### Crystals that contain antimony: calculated Fermi velocity and density of states near the Fermi level

I ran WC calculations in FLEUR for 12 crystals that contain antimony and collected their Fermi velocity and density of states near the Fermi level in the table below. I did not relax the structures in this step. They had been relaxed with PBEsol beforehand. Unlike the calculated columns, the mean atomic mass needs nothing beyond the formula.

```
crystal	structure	mean Fermi velocity (×10⁵ m/s)	mean atomic mass (u)	DOS within 0.2 eV of the Fermi level (states/eV per atom)
BSbN2	P-4m2	3.887	40.15	0.6
NaSb	P4/mmm	11.719	72.38	0.3
AlGaSbAs	C2/m	10.839	73.35	0.3
SiSb	WC type	12.789	74.92	0.5
Al2SbP	P4/mmm	5.769	51.67	0.5
GaInSbN	Pmm2	7.385	80.08	0.3
YSbTeSe	R3m	4.409	104.31	0.5
LiSb	P4/mmm	13.210	64.35	0.3
NiSb	zinc blende	6.976	90.23	0.8
VMnSb2	P-3m1	2.213	87.35	0.9
MgAgSb	half-Heusler	7.148	84.64	0.2
FeSb	NiAs type	3.376	88.80	0.9
```

Fermi velocity and density of states near the Fermi level broadly move in opposite directions. Most crystals with a higher Fermi velocity have a lower density of states near the Fermi level. Not every crystal fits. Compared with MgAgSb, SiSb has a higher Fermi velocity (12.789 ×10⁵ m/s versus 7.148 ×10⁵ m/s) but a higher density of states near the Fermi level (0.5 states/eV per atom versus 0.2 states/eV per atom). NiSb and YSbTeSe do not follow the tendency either. With 6.976 ×10⁵ m/s against 4.409 ×10⁵ m/s, NiSb has the higher Fermi velocity, but its density of states near the Fermi level is higher, at 0.8 states/eV per atom compared with 0.5 states/eV per atom for YSbTeSe. The Fermi velocity ranges from 2.213 ×10⁵ m/s for VMnSb2 to 13.210 ×10⁵ m/s for LiSb.